Below, the longitudinal speeds of sound are listed for 8 crystals of space group R-3 that contain oxygen. These values were obtained from calculations with MACE-MPA-0 in MACE 0.3.16. The mean atomic mass in the table was not calculated but follows from the formula of each crystal.

```
crystal      longitudinal speed of sound (km/s)  mean atomic mass (u)
Hf2ZnHgO6                                 5.434                    72
Ba2SrRuO6                                 4.491                    56
MgHfB2O6                                  6.684                    32
CaLa2SiO6                                 5.960                    44
InTlB2O6                                  5.675                    44
TeSO6                                     7.527                    32
La4Zr2SiO12                               6.183                    50
La4Al3GaO12                               6.944                    45
```

The mean atomic mass and the longitudinal speed of sound broadly run in opposite directions: the crystals with a higher mean atomic mass mostly have a lower longitudinal speed of sound. Against this tendency, La4Zr2SiO12 has a higher mean atomic mass than InTlB2O6 (50 u against 44 u) and still a higher longitudinal speed of sound (6.183 km/s against 5.675 km/s). The longitudinal speed of sound is highest for TeSO6 (7.527 km/s) and lowest for Ba2SrRuO6 (4.491 km/s).